A survey of distance to the site's neighbours and change in volume per atom in bismuth-doped crystals that contain tin

All entries in the table below, the distance to the site's neighbours and change in volume per atom of 13 bismuth-doped crystals that contain tin, are results of calculations with LDA performed in VASP 6.6.1.

| crystal | crystal structure | defect | mean distance to neighbours (Å) | change in volume (%) |
|---|---|---|---|---|
| GeSn4Te4Se | Cm | Bi-doped, cell of 30 atoms | 3.14 | 0.2 |
| Zr4CdSnC2 | P-6m2 | Bi-doped, cell of 32 atoms | 3.20 | 0.4 |
| Si2GeSn | P-4m2 | Bi-doped, +2.4% biaxial strain in the (001) plane, cell of 32 atoms | 2.70 | 1.1 |
| AgAu2Sn | P-6m2 | Bi-doped, cell of 32 atoms | 2.87 | 0.6 |
| AuSn | NiAs type | Bi-doped, cell of 32 atoms | 2.92 | 1.0 |
| Si2Ge2SnC | Imm2 | Bi-doped, cell of 30 atoms | 2.48 | 1.4 |
| GeSnO4 | Cmmm | Bi-doped, cell of 24 atoms | 2.16 | 6.5 |
| Sn3PbTe4 | Cmmm | Bi-doped, cell of 32 atoms | 3.13 | 0.5 |
| Sn2TeSe | R-3m | Bi-doped, cell of 28 atoms | 3.06 | 0.3 |
| SiGeSn2O8 | C2/m | Bi-doped, cell of 36 atoms | 2.15 | 2.4 |
| GeSn3O8 | Immm | Bi-doped, cell of 24 atoms | 2.15 | 3.3 |
| SiSn | P3m1 | Bi-doped, cell of 24 atoms | 2.75 | 1.4 |
| SnO2 | I4_1/amd | Bi-doped, cell of 30 atoms | 2.17 | 2.7 |

- There is a general tendency for the distance to the site's neighbours to be smaller where the change in volume per atom is larger.
- The tendency breaks down for Bi-doped GeSnO4 and Bi-doped SiGeSn2O8: Bi-doped GeSnO4 has the larger change in volume per atom of the two (6.5 % against 2.4 %), yet its distance to the site's neighbours (2.16 Å) is larger than that of Bi-doped SiGeSn2O8 (2.15 Å).
- A useful split is between the 4 crystals that contain oxygen and the others. The mean distance to the site's neighbours is 2.16 Å for the former and 2.92 Å for the latter.